Below are the calculated density of states near the Fermi level and work function of 6 films with (101) faces. All values come from SOGGA calculations in VASP. All calculations start from structures relaxed with r2SCAN.

```
crystal        crystal structure    film  DOS within 0.2 eV of the Fermi level (states/eV per atom)  work function (eV)
Sc2Sb(101)                P4/nmm   3.7 Å                                                       2.14                 2.4
Ta3WMo2(101)              P4/mmm  12.1 Å                                                       0.90                 3.9
TiAu4(101)                  I4/m  10.1 Å                                                       0.61                 5.1
Al3CuRu2(101)             P4/mmm  11.4 Å                                                       0.46                 3.9
Ta2Mo5(101)               I4/mmm   9.4 Å                                                       1.04                 3.7
Ti2MoGe2(101)             P4/mbm  12.3 Å                                                       0.65                 4.0
```

In general, the density of states near the Fermi level is lower where the work function is larger. Ti2MoGe2(101) and Al3CuRu2(101) run against this tendency. The work function is 4.0 eV for Ti2MoGe2(101) and 3.9 eV for Al3CuRu2(101), but the density of states near the Fermi level of Ti2MoGe2(101), 0.65 states/eV per atom, is higher than that of Al3CuRu2(101), 0.46 states/eV per atom. In this set, Sc2Sb(101) has the smallest work function, 2.4 eV, and TiAu4(101) the largest, 5.1 eV.